The table brings together 8 crystals that contain zirconium and their elastic constant C12, Poisson's ratio, elastic constant C13 and volume per atom, every figure the result of a calculation with PBEsol, run in Quantum ESPRESSO.

| crystal | structure | C12 (GPa) | Poisson's ratio | C13 (GPa) | volume per atom (Å³) |
|---|---|---|---|---|---|
| ZrCO4 | I4_1/amd | 28.8 | 0.2801 | 161.8 | 9.3 |
| ZrSiO4 | I4_1/a | 191.1 | 0.3033 | 153.2 | 9.8 |
| ZrSiGeSnO8 | I-4m2 | 61.8 | 0.3086 | 140.4 | 11.3 |
| Zr2N2O | I4/mmm | 131.4 | 0.3854 | 127.6 | 17.5 |
| ZrHf3N4 | P4/mmm | 233.8 | 0.2518 | 120.0 | 11.5 |
| ZrNbCN | P4/mmm | 239.1 | 0.2349 | 115.7 | 11.5 |
| ZrSiO | P4/nmm | 114.3 | 0.2328 | 86.4 | 13.0 |
| ZrSiS | P4/nmm | 85.0 | 0.2223 | 81.7 | 16.6 |

As a loose trend, the Poisson's ratio is higher in those crystals whose elastic constant C13 is higher. One pair that breaks the pattern is ZrCO4 and Zr2N2O. Although ZrCO4 has a higher elastic constant C13 (161.8 GPa, compared with 127.6 GPa for Zr2N2O), its Poisson's ratio is lower (0.2801, compared with 0.3854). No crystal in the table has a Poisson's ratio above that of Zr2N2O, which comes to 0.3854, and none falls below that of ZrSiS, at 0.2223.